### Maximum zone-centre phonon frequency without LO shift and shear modulus, crystals of space group Imm2

The table lists maximum zone-centre phonon frequency without LO shift and shear modulus for 16 crystals of space group Imm2, calculated with PET-OMAD-S in UPET 0.3.1.

```
crystal	max. phonon at Γ, no LO shift (cm⁻¹)	shear modulus (GPa)
ZnCdHgSe3	201.43	18
NbBiAs2I2	251.71	11
Ge9Sn	276.50	35
In7Sb3As3P	281.83	22
In5Sb2P3	323.00	24
Al2In3Sb3N2	468.78	17
Si3Ge4Sn2C	499.75	27
LuScInN3	519.48	119
ZrTiNbN3	583.30	133
AlB4Sb5	599.95	55
YSc3InN5	614.03	124
Ti3MoN2	656.13	97
In2B3P5	685.57	64
Ti2VCN2	693.51	169
HfTaVC3	711.01	158
LiCuB2C2	1123.13	79
```

Maximum zone-centre phonon frequency without LO shift tends to be higher where shear modulus is higher. One exception: the shear modulus of ZrTiNbN3 is higher than that of In2B3P5, 133 GPa against 64 GPa, yet its maximum zone-centre phonon frequency without LO shift, 583.30 cm⁻¹, is lower than 685.57 cm⁻¹. Ge9Sn is another exception: its shear modulus is higher than that of Al2In3Sb3N2 (35 GPa against 17 GPa), yet its maximum zone-centre phonon frequency without LO shift is lower (276.50 cm⁻¹ against 468.78 cm⁻¹). LiCuB2C2 has the highest maximum zone-centre phonon frequency without LO shift at 1123.13 cm⁻¹. ZnCdHgSe3 has the lowest maximum zone-centre phonon frequency without LO shift at 201.43 cm⁻¹. For the 3 crystals that contain boron, mean maximum zone-centre phonon frequency without LO shift is 802.88 cm⁻¹. For all others it is 467.73 cm⁻¹.